Below are 16 crystals that contain oxygen. Their effective electron mass and effective hole mass come from LAK calculations run in VASP. The crystal structures were relaxed beforehand with r2SCAN, a different method from the one used for these values. The mean atomic mass is read off the formula, so it does not depend on the calculations.

| crystal | structure | electron mass (mₑ) | hole mass (mₑ) | mean atomic mass (u) |
|---|---|---|---|---|
| MoPb2O5 | C2/m | 1.04 | 2.0 | 73.8 |
| Ti2Pb3O7 | I4/mmm | 0.75 | 0.5 | 69.1 |
| ZrHf3O8 | R-3m | 1.42 | 0.7 | 62.9 |
| BaTiO3 | cubic perovskite | 0.67 | 1.2 | 46.6 |
| ZrAl2PbO6 | I-42m | 0.99 | 0.8 | 44.8 |
| Ba2SrTi3O9 | P-3m1 | 0.66 | 1.2 | 43.3 |
| SiGeSn2O8 | Pmmn | 0.27 | 1.5 | 38.8 |
| Mg2Zn5CdO8 | Cm | 0.26 | 1.0 | 38.5 |
| ZnGe2O5 | P-1 | 0.28 | 2.7 | 36.3 |
| HfSi2GeO8 | Pm | 0.68 | 1.6 | 36.3 |
| HfSi3O8 | Immm | 0.88 | 1.6 | 32.6 |
| Si2GeSnO8 | Pm | 0.36 | 1.4 | 31.3 |
| Mg4Zn3O7 | R-3m | 0.37 | 1.3 | 29.0 |
| SrTiAl2O6 | I-42m | 1.44 | 1.1 | 28.5 |
| TiO2 | C2/m | 2.19 | 3.8 | 26.6 |
| CaGeH2O4 | I-42d | 0.42 | 2.8 | 22.3 |

There is no clear connection here between the effective electron mass and the mean atomic mass.